The table below lists the mean nearest-neighbour distance, minimum direct gap and effective electron mass of 8 crystals of space group P3m1, all calculated with rev-vdW-DF2 in VASP 6.6.1.

```json
[
  {"crystal": "Al3B3PN5", "mean nearest-neighbour distance (Å)": 1.723, "minimum direct gap (eV)": 0.357, "electron mass (mₑ)": 0.109},
  {"crystal": "InAlN2", "mean nearest-neighbour distance (Å)": 1.996, "minimum direct gap (eV)": 0.605, "electron mass (mₑ)": 0.123},
  {"crystal": "Zn2GeO3", "mean nearest-neighbour distance (Å)": 2.012, "minimum direct gap (eV)": 1.059, "electron mass (mₑ)": 0.278},
  {"crystal": "HfPtS4", "mean nearest-neighbour distance (Å)": 2.470, "minimum direct gap (eV)": 1.366, "electron mass (mₑ)": 0.561},
  {"crystal": "Al2PCl", "mean nearest-neighbour distance (Å)": 2.494, "minimum direct gap (eV)": 0.910, "electron mass (mₑ)": 0.364},
  {"crystal": "W4Se7S", "mean nearest-neighbour distance (Å)": 2.525, "minimum direct gap (eV)": 1.055, "electron mass (mₑ)": 0.553},
  {"crystal": "Zr2Sn2Se7S", "mean nearest-neighbour distance (Å)": 2.696, "minimum direct gap (eV)": 0.771, "electron mass (mₑ)": 0.424},
  {"crystal": "Ca3SiS", "mean nearest-neighbour distance (Å)": 2.884, "minimum direct gap (eV)": 0.765, "electron mass (mₑ)": 0.437}
]
```

As a rough guide, the crystals whose effective electron mass is larger are mostly also the ones whose mean nearest-neighbour distance is larger. The tendency does not hold for HfPtS4 and Zr2Sn2Se7S. Although HfPtS4 has a larger effective electron mass (0.561 mₑ against 0.424 mₑ), its mean nearest-neighbour distance (2.470 Å) is smaller than that of Zr2Sn2Se7S (2.696 Å). The mean nearest-neighbour distance is largest for Ca3SiS (2.884 Å) and smallest for Al3B3PN5 (1.723 Å).